**Crystals of space group P3m1: computed density and mean nearest-neighbour distance**

Here are 14 crystals of space group P3m1. For each one we give the density and mean nearest-neighbour distance, calculated with r2SCAN in VASP.

<table>
<tr><th>crystal</th><th>density (g/cm³)</th><th>mean nearest-neighbour distance (Å)</th></tr>
<tr><td>In6PN5</td><td>6.407</td><td>2.1970</td></tr>
<tr><td>Zn3Hg3TeS5</td><td>6.217</td><td>2.4141</td></tr>
<tr><td>Al2GaB3Sb6</td><td>5.210</td><td>2.4110</td></tr>
<tr><td>SiGe4Sn3</td><td>5.211</td><td>2.5478</td></tr>
<tr><td>Ag2ICl</td><td>5.069</td><td>2.6623</td></tr>
<tr><td>SiSnC2</td><td>5.032</td><td>1.9374</td></tr>
<tr><td>MgTiN2</td><td>3.814</td><td>2.0221</td></tr>
<tr><td>Ni5Ru3Si2Ge2</td><td>9.197</td><td>2.4034</td></tr>
<tr><td>MgZnCd2O4</td><td>5.598</td><td>2.0207</td></tr>
<tr><td>MgCdS2</td><td>3.468</td><td>2.4755</td></tr>
<tr><td>TaWC2</td><td>12.091</td><td>2.0318</td></tr>
<tr><td>Ta2VMoC2</td><td>11.542</td><td>2.1261</td></tr>
<tr><td>TaW3Mo2N6</td><td>13.522</td><td>2.1808</td></tr>
<tr><td>Cd4Te2SeS</td><td>5.449</td><td>2.6796</td></tr>
</table>

The mean nearest-neighbour distance spans a range from 1.9374 Å for SiSnC2 to 2.6796 Å for Cd4Te2SeS. The density and the mean nearest-neighbour distance do not follow each other in any clear way in this set.